Collected here are 11 crystals that contain indium together with their volume per atom and density, as calculated in VASP with LDA.

\begin{tabular}{lrrr}
\hline
crystal & structure & volume per atom (Å³) & density (g/cm³) \\
\hline
In3Rh & P4\_2/mnm & 21.2 & 8.78 \\
CeInPt & P-62m & 21.4 & 11.63 \\
Sc4AlInN6 & Cmmm & 10.8 & 5.21 \\
InFeAsN & P3m1 & 15.2 & 7.09 \\
InCu6Sn & P-6m2 & 13.3 & 9.59 \\
AlInCu2SeS3 & P1 & 19.6 & 4.70 \\
Ga2In2SbAs3 & Pmm2 & 26.1 & 5.68 \\
InBi2N3 & P-3m1 & 14.9 & 10.69 \\
In3Ni2Ag & Cmmm & 17.8 & 8.87 \\
Al3InSb4 & R3m & 30.0 & 4.73 \\
In4Ni3 & I4/mmm & 15.8 & 9.54 \\
\hline
\end{tabular}

Knowing the volume per atom of one of these crystals tells us little about its density. We use the relation that density equals the mean atomic mass divided by the volume per atom. If the mass is given in u and the volume in Å³, a factor of 1.6605 converts the quotient to g/cm³. At 30.0 Å³, the volume per atom of Al3InSb4 is the largest in the table. At the other end stands Sc4AlInN6, whose volume per atom of 10.8 Å³ is the smallest.